### Crystals that contain zirconium: computed effective electron mass and band gap

Calculations with optB88-vdW in CP2K were carried out for 9 crystals that contain zirconium, and the resulting effective electron mass and band gap are collected in the table. The crystal structures had been relaxed beforehand with PBEsol, a different method from the one used here.

```
crystal            electron mass (mₑ)  band gap (eV)
ZrHfSi3GeN8 (Pm)                1.008           2.32
ZrHf3O8 (I-42m)                 0.868           4.58
Zr3HfO8 (Cmmm)                  0.852           3.44
Zr3HfO8 (I-42m)                 0.816           4.26
ZrHfO4 (I-4m2)                  0.652           4.15
ZrSiC2 (R3m)                    0.475           1.00
ZrSi5C6 (P3m1)                  0.296           0.72
ZrSnS4 (Imma)                   0.280           0.32
ZrPbSeO2 (P4/mmm)               0.135           1.07
```

- Of all entries, ZrHfSi3GeN8 has the largest effective electron mass, at 1.008 mₑ, while ZrPbSeO2 has the smallest effective electron mass, at 0.135 mₑ.
- Where a crystal has a larger band gap than another, its effective electron mass is in most cases larger as well.
- An exception is found for Zr3HfO8 (I-42m) and ZrHfSi3GeN8: Zr3HfO8 (I-42m) has the larger band gap of the two (4.26 eV against 2.32 eV), yet its effective electron mass is smaller (0.816 mₑ against 1.008 mₑ).
- Averaged over the 5 crystals that contain hafnium, the effective electron mass comes to 0.839 mₑ, while the other crystals give a mean of 0.296 mₑ.